# Results for crystals of space group I4_1/a: band gap, volume per atom and density

For 10 crystals of space group I4_1/a we calculated band gap, volume per atom and density with PBEsol, using the unnamed plane-wave code, and collected the results in the table. The mean atomic mass is not a result of the calculations. It follows directly from the formula.

| crystal | band gap (eV) | volume per atom (Å³) | density (g/cm³) | mean atomic mass (u) |
|---|---|---|---|---|
| ScNbO4 | 3.4 | 10.734 | 5.2 | 33.6 |
| Mn2ZnO4 | 0.0 | 10.577 | 5.4 | 34.2 |
| NiCu2O4 | 0.0 | 9.467 | 6.3 | 35.7 |
| ZnCu2O4 | 0.0 | 10.179 | 6.0 | 36.6 |
| SrMoO4 | 3.7 | 14.364 | 4.8 | 41.3 |
| LaVO4 | 3.1 | 13.184 | 5.3 | 42.3 |
| Cu2PdO4 | 0.0 | 10.252 | 6.9 | 42.5 |
| LaNbO4 | 4.1 | 13.815 | 5.9 | 49.3 |
| BaMoO4 | 4.0 | 16.360 | 5.0 | 49.5 |
| Cu2PtO4 | 0.0 | 10.648 | 8.6 | 55.2 |

ScNbO4 and Cu2PtO4 have nearly the same volume per atom (10.734 Å³ and 10.648 Å³) but clearly different band gaps: 3.4 eV and 0.0 eV. There is a tendency for the band gap to be larger in crystals whose volume per atom is larger.

Compare SrMoO4 with LaNbO4. With 14.364 Å³, SrMoO4 has a larger volume per atom than LaNbO4 (13.815 Å³), and still its band gap of 3.7 eV is smaller than that of LaNbO4, which is 4.1 eV. Of the crystals in the table, 4 contain copper. Their mean band gap is 0.0 eV, and that of the others is 3.0 eV.